Computed values of c-axis phonon-limited resistivity at 300 K, lattice parameter c, density and electron mean free path at 300 K for crystals of space group I4_1/amd that contain carbon

In the table that follows, 7 crystals of space group I4_1/amd that contain carbon are listed together with their c-axis phonon-limited resistivity at 300 K, lattice parameter c, density and electron mean free path at 300 K, as calculated with PBEsol in the unnamed plane-wave code.

```
crystal	c-axis phonon-limited resistivity at 300 K (μΩ cm)	c (Å)	density (g/cm³)	electron mean free path at 300 K (nm)
HfTiC2	15.56	8.9063	9.3	18.2
HfNbC2	31.40	9.0569	10.6	6.1
ZrTaC2	19.96	9.1000	10.5	6.2
TiNbC2	25.69	8.7582	6.5	7.2
TiTaC2	18.12	8.7522	10.0	7.1
ZrTiC2	18.00	8.9656	5.9	16.5
ZrHfC2	15.14	9.2764	9.8	23.2
```

Of all entries, the density of HfNbC2 is the highest, with 10.6 g/cm³. The density of ZrTiC2 is the lowest, with 5.9 g/cm³. The density tends to be lower where the electron mean free path at 300 K is longer. An exception is provided by ZrHfC2 and TiNbC2. The electron mean free path at 300 K is longer for ZrHfC2, at 23.2 nm compared with 7.2 nm, yet the density of ZrHfC2 is higher, at 9.8 g/cm³ compared with 6.5 g/cm³.